Below are 6 films with (0001) faces that contain silicon with their band gap, ionisation energy and electron affinity. The values were calculated with PBE, using VASP.

```
crystal         crystal structure                    film  band gap (eV)  ionisation energy (eV)  electron affinity (eV)
SiO2(0001)                 P3_221                  11.0 Å           3.64                    8.36                   4.717
Si5Se2O8(0001)                  –  9 Å, Se at the surface           2.38                    6.41                   4.034
Si5S2O8(0001)                   –   9 Å, S at the surface           2.88                    7.13                   4.252
Si(0001)                 P6_3/mmc        15.9 Å, H-capped           0.67                    4.53                   3.858
MgSiO3(0001)                  R-3                  13.7 Å           4.05                    5.11                   1.059
SiSn(0001)                  P-6m2        21.1 Å, H-capped           0.15                    4.38                   4.230
```

As a tendency, a larger band gap goes with a higher ionisation energy. Not every pair follows the tendency. MgSiO3(0001) has a larger band gap than Si5S2O8(0001) (4.05 eV against 2.88 eV), yet its ionisation energy of 5.11 eV is lower than the 7.13 eV of Si5S2O8(0001). The band gap ranges from 0.15 eV for SiSn(0001) to 4.05 eV for MgSiO3(0001).